Table of volume per atom and formation energy for crystals of 5 elements

Calculated here with MACE-MPA-0 in MACE: volume per atom and formation energy of 10 crystals of 5 elements, one row per crystal.

```
crystal        structure  volume per atom (Å³)  formation energy (eV/atom)
Al2GaSb3As4P2         Cm                 24.58                     −0.1064
Bi3SbPClO4            Cm                 20.08                     −1.0411
LaTiTaNbO8            P2                 12.91                     −3.0933
SrCaTiNbO6         F-43m                 12.73                     −3.0678
ZrHfSnPb3O9           Pm                 14.72                     −2.2877
KLaZrBiO6          F-43m                 15.47                     −2.3990
NiPdPt2Si2Ge2         Pm                 15.17                     −0.5085
AlGa2InP2N2           P2                 16.58                     −0.3127
Ga3InAsPN2            Cm                 17.61                     −0.1635
Ba2NaCu2AgO4         P-1                 19.00                     −1.5034
```

On the whole, volume per atom and formation energy rise together. Where the volume per atom is larger, the formation energy is mostly higher too. Not every pair follows the tendency. The volume per atom of Bi3SbPClO4 is larger than that of AlGa2InP2N2 (20.08 Å³ versus 16.58 Å³), while its formation energy of −1.0411 eV/atom is lower than the −0.3127 eV/atom of AlGa2InP2N2. Among the 6 crystals that contain oxygen, the mean formation energy comes to −2.2321 eV/atom, while the others have a mean of −0.2728 eV/atom. A pair worth recording: KLaZrBiO6 and NiPdPt2Si2Ge2, nearly matched in volume per atom (15.47 Å³, 15.17 Å³) but clearly apart in formation energy (−2.3990 eV/atom, −0.5085 eV/atom). Al2GaSb3As4P2 has the highest formation energy of the set, −0.1064 eV/atom, while the lowest formation energy is that of LaTiTaNbO8, −3.0933 eV/atom.